The change in volume per atom and maximum gap near the Fermi level below are computed values. We got them with r2SCAN in GPAW 26.7.0, for 13 point defects in crystals that contain phosphorus.

```
crystal	crystal structure	defect	change in volume (%)	max. gap near the Fermi level (eV)
AlP	wurtzite	Se-doped, cell of 36 atoms	0.5	2.32
Al4As3P	Amm2	Ge-doped, cell of 32 atoms	1.1	1.40
Al6SbAs4P	C222	12.5% Te	1.8	1.37
B3AsP2	Imm2	S-doped, cell of 30 atoms	-1.1	1.34
Al5As2P3	R3m	Sb-doped, cell of 30 atoms	1.7	1.34
AlGa4As2P3	Imm2	12.5% Ge	0.7	1.08
B5As2P3	Imm2	16.7% S	0.1	1.08
AlInAsP	R3m	Pb-doped, cell of 28 atoms	3.0	1.00
ZnGeP2	I-42d	25% Au	1.1	0.97
Al3As2P	P3m1	16.7% Sn	5.3	0.87
AlGeP	P3m1	Pb-doped, cell of 24 atoms	2.6	0.46
Na3P	P6_3/mmc	Ge-doped, cell of 24 atoms	3.0	0.39
B2PN	P-4m2	6.25% Si	3.3	0.22
```

- The maximum gap near the Fermi level and the change in volume per atom mostly pull in opposite directions. The crystals with the larger maximum gap near the Fermi level tend to have the smaller change in volume per atom.
- Here's an exception. The maximum gap near the Fermi level of Ge-doped Al4As3P, 1.40 eV, is larger than the 1.08 eV of B5As2P3 with 16.7% S. Even so, the change in volume per atom of Ge-doped Al4As3P is larger: 1.1 %, where B5As2P3 with 16.7% S has 0.1 %.
- Which crystal has the largest maximum gap near the Fermi level? That's Se-doped AlP, at 2.32 eV. The smallest belongs to B2PN with 6.25% Si, at 0.22 eV.